Maximum zone-centre phonon frequency without LO shift and elastic constant C11 of crystals of space group R3m

Here are 12 crystals of space group R3m with their maximum zone-centre phonon frequency without LO shift and elastic constant C11. The values were calculated with PBE, using SIESTA 5.4.2.

```
crystal   max. phonon at Γ, no LO shift (cm⁻¹)  C11 (GPa)
ScZnInO4                                   628      219.7
B2PN                                       996      414.8
KNbS3                                      391       82.7
AlSbP2                                     473       92.1
ZnSiSb2                                    345       71.8
TiSiC2                                     736      335.1
GeSnN2                                     751      200.6
Al2AsP                                     413      138.5
MgZnO2                                     530      189.5
ZnSnO2                                     486       97.9
AlInP2                                     412      125.2
HgCdSe2                                    176       66.8
```

The maximum zone-centre phonon frequency without LO shift and the elastic constant C11 mostly move together in this table, with a higher maximum zone-centre phonon frequency without LO shift usually meaning a higher elastic constant C11. An example that does not fit is AlSbP2, whose maximum zone-centre phonon frequency without LO shift of 473 cm⁻¹ is higher than the 412 cm⁻¹ of AlInP2, while its elastic constant C11, at 92.1 GPa, is lower than the 125.2 GPa of AlInP2. The maximum zone-centre phonon frequency without LO shift ranges from 176 cm⁻¹ for HgCdSe2 up to 996 cm⁻¹ for B2PN.